This table reports calculated surface energy, density of states near the Fermi level and net spin moment per atom for 14 films with (101) faces. All values come from PBE calculations performed in VASP 6.6.1.

| crystal | crystal structure | film | surface energy (J/m²) | DOS within 0.2 eV of the Fermi level (states/eV per atom) | net moment per atom (μB) |
|---|---|---|---|---|---|
| Ni2Pd(101) | I4/mmm | 12.9 Å | 1.83 | 1.673 | 0.6 |
| NiPt(101) | P4/mmm | 8.7 Å | 1.64 | 1.575 | 0.5 |
| Co2Pt3Rh(101) | P4/mmm | 7.9 Å | 2.01 | 1.479 | 1.0 |
| CoPt(101) | P4/mmm | 8.7 Å | 1.70 | 1.215 | 1.1 |
| FeNi(101) | P4/mmm | 8.2 Å | 2.13 | 0.916 | 1.7 |
| BaMn2P2(101) | I4/mmm | 3.6 Å | 1.11 | 0.897 | 1.2 |
| LaMn2Ge2(101) | I4/mmm | 3.8 Å | 1.36 | 0.875 | 1.3 |
| BaCo2As2(101) | I4/mmm | 11.4 Å | 0.82 | 0.839 | 0.0 |
| GdFe2Sb2(101) | I4/mmm | 7.5 Å | 0.52 | 0.774 | 2.4 |
| CrSb2(101) | I4/mcm | 10.8 Å | 0.60 | 0.765 | 0.8 |
| CaCo2As2(101) | I4/mmm | 11.2 Å | 1.00 | 0.715 | 0.1 |
| MnGa(101) | P4/mmm | 8.7 Å | 1.26 | 0.676 | 1.4 |
| Ga2NiSe4(101) | I-42m | 14.8 Å | 0.37 | 0.483 | 0.3 |
| CsMn2P2(101) | I4/mmm | 7.4 Å | 0.74 | 0.449 | 1.0 |

The highest surface energy in the table belongs to FeNi(101), with 2.13 J/m². At the other end of the range lies Ga2NiSe4(101), with 0.37 J/m². In the majority of cases, the crystals of higher density of states near the Fermi level are also those of higher surface energy.

An exception is NiPt(101). Its density of states near the Fermi level (1.575 states/eV per atom) is higher than that of FeNi(101) (0.916 states/eV per atom), yet its surface energy, 1.64 J/m², is lower than the 2.13 J/m² of FeNi(101). The mean surface energy is 1.78 J/m² for the 3 entries that contain platinum and 1.07 J/m² for all other entries.